### Computed minimum direct gaps for crystals of three elements

The table below lists the minimum direct gaps of 6 crystals of three elements, as calculated with revPBE in PySCF 2.15.1. The crystal structures had been relaxed with r2SCAN before these calculations were made. The mean atomic mass was determined from the chemical formula and not from the calculations.

| crystal | structure | minimum direct gap (eV) | mean atomic mass (u) |
|---|---|---|---|
| Ca3ZnO4 | Pm-3m | 1.2 | 31.2 |
| Al3AsP2 | P3m1 | 2.5 | 36.3 |
| Ga3AsP2 | P3m1 | 1.2 | 57.7 |
| PbZrO3 | P4mm | 2.6 | 69.3 |
| PbZrO3 | cubic perovskite | 2.4 | 69.3 |
| In3AsP2 | P3m1 | 0.2 | 80.2 |

The largest minimum direct gap in the table was that of PbZrO3 (P4mm) (2.6 eV), and the smallest was that of In3AsP2 (0.2 eV). No clear relation between the minimum direct gap and the mean atomic mass was apparent in this table. Along the series Al3AsP2 2.5 eV, Ga3AsP2 1.2 eV, In3AsP2 0.2 eV, where one element was exchanged for its heavier neighbour in the group, the minimum direct gap fell throughout.